**Crystals of space group P4mm that contain tungsten: Fermi velocity, mean nearest-neighbour distance and density of states near the Fermi level**

Please find below the Fermi velocity, mean nearest-neighbour distance and density of states near the Fermi level of 9 crystals of space group P4mm that contain tungsten, which I calculated with PBEsol in VASP. The mean atomic mass is simply derived from the formula and is not a calculated result.

| crystal | mean atomic mass (u) | mean Fermi velocity (×10⁵ m/s) | mean nearest-neighbour distance (Å) | DOS within 0.2 eV of the Fermi level (states/eV per atom) |
|---|---|---|---|---|
| NbW2Mo | 139 | 7.6 | 2.7397 | 0.4 |
| TiTaW2 | 149 | 4.4 | 2.7332 | 1.1 |
| TiAlPtW | 113 | 3.5 | 2.6764 | 0.8 |
| TiCuAgW | 101 | 2.7 | 2.6572 | 1.0 |
| TiCuPtW | 123 | 2.0 | 2.6148 | 1.1 |
| TiCuRuW | 99 | 3.3 | 2.5838 | 0.7 |
| TiCuIrW | 122 | 2.2 | 2.5810 | 0.8 |
| TiNiCuW | 88 | 2.6 | 2.5218 | 0.7 |
| AlCoCuW | 83 | 3.6 | 2.4584 | 0.6 |

At 2.7397 Å, the mean nearest-neighbour distance of NbW2Mo is the largest in the table. That of AlCoCuW, at 2.4584 Å, is the smallest. The mean atomic mass and the mean nearest-neighbour distance tend to rise together: crystals with a higher mean atomic mass mostly show a larger mean nearest-neighbour distance. An exception can be seen in TiCuPtW, whose mean atomic mass (123 u) is higher than that of TiAlPtW (113 u), while its mean nearest-neighbour distance (2.6148 Å) is smaller than that of TiAlPtW (2.6764 Å).